**Crystals that contain nitrogen: density of states near the Fermi level, formation energy and Fermi velocity**

The values in the table are computed ones: the density of states near the Fermi level, formation energy and Fermi velocity of 8 crystals that contain nitrogen, from AM05 runs in SIESTA.

| crystal | structure | DOS within 0.2 eV of the Fermi level (states/eV per atom) | formation energy (eV/atom) | mean Fermi velocity (×10⁵ m/s) |
|---|---|---|---|---|
| Ni2NCl | P3m1 | 0.8 | 0.0160 | 2.4 |
| TiInCN | P4/mmm | 0.3 | -0.0088 | 5.3 |
| WMoN2 | P3m1 | 0.6 | -0.3458 | 3.7 |
| NbWCN | P3m1 | 0.2 | -0.5719 | 3.9 |
| Ba2N | R-3m | 0.6 | -0.6315 | 2.9 |
| AlMoN2 | P3m1 | 0.7 | -0.7764 | 2.4 |
| TaVN | P3m1 | 0.5 | -1.0721 | 4.8 |
| HfN | rock salt | 0.3 | -2.0562 | 11.3 |

The Fermi velocity and the density of states near the Fermi level broadly run against each other here. Where the Fermi velocity is higher, the density of states near the Fermi level is mostly lower. The tendency does not hold for TiInCN and NbWCN. The Fermi velocity of TiInCN is higher, 5.3 ×10⁵ m/s compared with 3.9 ×10⁵ m/s, but its density of states near the Fermi level, 0.3 states/eV per atom, is higher than that of NbWCN, 0.2 states/eV per atom.